## Lattice parameter a, maximum zone-centre phonon frequency without LO shift and Poisson's ratio of crystals of space group P3m1 that contain selenium

Each row of the table is one of 6 crystals of space group P3m1 that contain selenium, and the columns give the lattice parameter a, maximum zone-centre phonon frequency without LO shift and Poisson's ratio. These values were obtained by calculation with GFN1-xTB in tblite.

```
crystal	a (Å)	max. phonon at Γ, no LO shift (cm⁻¹)	Poisson's ratio
W2Mo2TeSe7	3.322	305	0.238
WMoSe2S2	3.279	415	0.263
W2Mo2SeS7	3.236	448	0.277
NbW3SeS7	3.209	448	0.289
NbW3Se2S6	3.226	441	0.310
ZrWSe3S	3.482	372	0.318
```

If you look for a link between Poisson's ratio and maximum zone-centre phonon frequency without LO shift here, you will not find a clear one. The 3 crystals that contain molybdenum have a mean Poisson's ratio of 0.259. For the others the mean is 0.306.